# Table of minimum direct gaps for crystals that contain aluminium

I ran HSE06 calculations in VASP for 7 crystals that contain aluminium. The table gives their minimum direct gaps. I took structures that had already been relaxed with PBEsol. The mean atomic mass is simply taken from the composition.

```
crystal	structure	minimum direct gap (eV)	mean atomic mass (u)
LiAlSi	half-Heusler	2.307	20.67
Al5InN6	R3	4.234	27.81
Al2InF9	P4/mmm	7.649	28.31
AlInAsN3	P2_1	2.276	43.12
Al2SbAs	R3m	1.178	62.66
AlAgSe2	I-42d	2.253	73.20
AlIn5As6	P-4m2	0.797	87.55
```

The minimum direct gap of Al2InF9 is the largest here, 7.649 eV. The minimum direct gap of AlIn5As6 is the smallest, 0.797 eV. Crystals with a larger minimum direct gap mostly have a lower mean atomic mass. It is a tendency, not a strict rule. Al2InF9 is one case that doesn't fit. Its minimum direct gap of 7.649 eV is larger than the 2.307 eV of LiAlSi. Its mean atomic mass of 28.31 u is higher than the 20.67 u of LiAlSi.